The table below lists effective electron mass, effective hole mass and band gap for 11 crystals that contain tellurium. All values are calculated, using LAK in VASP. I didn't relax the structures with the method used here. They had been relaxed with PBEsol beforehand.

| crystal | electron mass (mₑ) | hole mass (mₑ) | band gap (eV) |
|---|---|---|---|
| Zn5TeS4 (I-4m2) | 0.2 | 0.47 | 1.931 |
| Mg3HgTe3S (Pmm2) | 0.2 | 0.46 | 1.781 |
| Be3CdTe4 (Cm) | 0.5 | 0.40 | 2.180 |
| Mg4TeSeS2 (Imma) | 0.3 | 0.37 | 1.378 |
| MgZn3TeS3 (P3m1) | 0.2 | 0.34 | 1.129 |
| CdPb5Te6 (C2/m) | 0.2 | 0.26 | 0.543 |
| Cd3HgTe2S2 (Cm) | 0.1 | 0.24 | 0.599 |
| Cd5HgTe6 (P3m1) | 0.1 | 0.20 | 0.846 |
| GaAgTe2 (I-42d) | 0.1 | 0.19 | 0.973 |
| GaCuTe2 (I-42d) | 0.1 | 0.19 | 1.001 |
| BiSbTe2Se (Cm) | 0.1 | 0.07 | 0.377 |

There is a rough trend. A larger effective electron mass mostly comes with a larger effective hole mass. Compare Mg4TeSeS2 with Zn5TeS4. Mg4TeSeS2 has a larger effective electron mass (0.3 mₑ against 0.2 mₑ). Its effective hole mass, though, is smaller: 0.37 mₑ against 0.47 mₑ.